## The substitution energy and change in volume per atom of lithium-doped crystals that contain oxygen, calculated

For 8 lithium-doped crystals that contain oxygen, the table shows substitution energy and change in volume per atom. These are results of r2SCAN+rVV10 calculations run in the unnamed code.

| crystal | crystal structure | defect | substitution energy (eV) | change in volume (%) |
|---|---|---|---|---|
| CuSiO3 | Pmma | Li-doped, cell of 40 atoms | -1.8 | -1.29 |
| Mg3Zn2CdO6 | P31m | Li-doped, cell of 36 atoms | 1.2 | -0.98 |
| La2MgMnO6 | R-3 | Li-doped, cell of 40 atoms | 3.5 | -0.80 |
| Mg3ZnO4 | Pm-3m | Li-doped, cell of 64 atoms | -0.1 | -0.67 |
| InGaZnO4 | R3m | Li-doped, cell of 49 atoms | 3.8 | -0.41 |
| Bi2SeO2 | I4/mmm | Li-doped, cell of 25 atoms | 0.3 | -0.36 |
| SrTiO3 | I4/mcm | Li-doped, cell of 40 atoms | 10.8 | 0.87 |
| GeO2 | rutile | Li-doped, cell of 24 atoms | 6.4 | 1.32 |

Crystals with a larger change in volume per atom mostly have a higher substitution energy as well. One exception: Li-doped Mg3ZnO4 has a larger change in volume per atom than Li-doped Mg3Zn2CdO6, -0.67 % against -0.98 %, but a lower substitution energy, -0.1 eV against 1.2 eV. Defect energies here are for neutral defects, with atoms exchanged with the pure elements.